The table lists minimum direct gap, ionisation energy and electron affinity for 9 films that contain cadmium, calculated with HSE06@PBE in GPAW 26.7.0. Structures were relaxed beforehand with PBEsol.

| crystal | crystal structure | film | minimum direct gap (eV) | ionisation energy (eV) | electron affinity (eV) |
|---|---|---|---|---|---|
| CdPbS2(11-20) | R-3m | 4.0 Å | 3.08 | 5.7 | 2.88 |
| Cd2PbS3(100) | Imm2 | 8.4 Å | 2.61 | 5.5 | 3.01 |
| MgZn2CdS4(11-20) | P3m1 | 5.9 Å | 3.62 | 6.9 | 3.24 |
| MgCdTeS(11-20) | – | 8 Å, Te at the surface | 2.09 | 5.5 | 3.41 |
| Cd2PI(11-20) | P3m1 | 8.7 Å | 2.11 | 5.7 | 3.62 |
| ZnCd2SeS2(100) | I-4m2 | 8.1 Å | 2.44 | 6.3 | 3.89 |
| MgZnCdO3(010) | Cm | 6.6 Å | 3.10 | 7.1 | 4.06 |
| CdS(110) | zinc blende | 10.3 Å | 2.48 | 6.6 | 4.12 |
| CdSnO3(001) | C2/m | 14.1 Å | 2.32 | 8.2 | 5.91 |

Crystals that contain sulfur (6 in the table) average 6.1 eV in ionisation energy, while the others average 7.0 eV. Sorting by electron affinity roughly sorts by ionisation energy as well, with higher ionisation energies mostly among crystals of larger electron affinity. Not every pair fits. Although the electron affinity of MgCdTeS(11-20) is larger than that of CdPbS2(11-20) (3.41 eV, 2.88 eV), its ionisation energy, 5.5 eV, is lower than the 5.7 eV of CdPbS2(11-20).